### Data brief: density and mean nearest-neighbour distance of crystals that contain mercury

Using vdW-DF-cx in VASP, the density and mean nearest-neighbour distance were calculated for 9 crystals that contain mercury, and the results are tabulated below. Unlike the other columns, the mean atomic mass comes from the formula alone.

```
crystal             density (g/cm³)  mean atomic mass (u)  mean nearest-neighbour distance (Å)
HgPbS2 (P-4m2)                 6.48                117.98                                2.643
HgCdSe2 (P-4m2)                6.74                117.74                                2.655
HgPbTe2 (P-4m2)                6.74                165.75                                2.922
HgPbSe2 (P-4m2)                6.87                141.43                                2.755
HgTe (zinc blende)             7.78                164.09                                2.834
HgSe (zinc blende)             7.89                139.78                                2.674
Hg2PbP2 (P-4m2)                9.64                134.07                                2.799
Hg2TeSe (P4/mmm)               9.90                151.94                                2.936
ZrHg3 (Cu3Au type)            13.69                173.25                                3.097
```

Where the mean atomic mass is higher, the mean nearest-neighbour distance is mostly larger too. Compare HgPbS2 with HgCdSe2: the mean atomic mass is 117.98 u against 117.74 u, so higher for HgPbS2, while the mean nearest-neighbour distance of HgPbS2 is smaller, 2.643 Å against 2.655 Å.

ZrHg3 has the largest mean nearest-neighbour distance (3.097 Å), while HgPbS2 has the smallest mean nearest-neighbour distance (2.643 Å). Along the series HgPbS2 2.643 Å, HgPbSe2 2.755 Å, HgPbTe2 2.922 Å, where one element moves down its group, the mean nearest-neighbour distance rises at every step.